## Crystals of space group R3m that contain sulfur: density of states near the Fermi level, formation energy and volume per atom

For 10 crystals of space group R3m that contain sulfur, we collect here the density of states near the Fermi level, formation energy and volume per atom as obtained from PBE+D3(BJ) calculations carried out in VASP 6.6.1.

| crystal | DOS within 0.2 eV of the Fermi level (states/eV per atom) | formation energy (eV/atom) | volume per atom (Å³) |
|---|---|---|---|
| ZnSiS3 | 0.236 | -0.56 | 18.327 |
| In2Te2S | 0.300 | -0.33 | 27.350 |
| TaMoS4 | 0.380 | -1.08 | 17.801 |
| In4Te3S3 | 0.318 | -0.37 | 25.947 |
| ZnGePbS4 | 0.360 | -0.36 | 23.014 |
| InAuTeS | 0.080 | -0.17 | 27.897 |
| NbS2 | 0.858 | -1.17 | 18.488 |
| GaAuTeS | 0.119 | -0.21 | 25.458 |
| CdGeS3 | 0.422 | -0.27 | 19.778 |
| Al2CuS4 | 0.240 | -0.83 | 18.363 |

At one end of the range stands InAuTeS, with a formation energy of -0.17 eV/atom, and at the other NbS2, with -1.17 eV/atom. A larger volume per atom generally goes along with a higher formation energy in this set. Among the departures from this tendency is In4Te3S3. Its volume per atom of 25.947 Å³ exceeds the 19.778 Å³ of CdGeS3, whereas its formation energy (-0.37 eV/atom) is lower than the -0.27 eV/atom found for CdGeS3. In2Te2S and GaAuTeS form one more exception. The volume per atom is larger for In2Te2S (27.350 Å³) than for GaAuTeS (25.458 Å³), whereas the formation energy of In2Te2S is lower, with -0.33 eV/atom against -0.21 eV/atom for GaAuTeS. Although the volume per atom of ZnSiS3 (18.327 Å³) is close to that of NbS2 (18.488 Å³), the formation energy is quite different: -0.56 eV/atom for ZnSiS3 against -1.17 eV/atom for NbS2. If we separate the 4 crystals that contain tellurium from the rest, their mean formation energy is -0.27 eV/atom, against -0.71 eV/atom for the others. A calculation of this type cannot tell us whether each crystal is possible to make. Some of those listed have only been described on paper.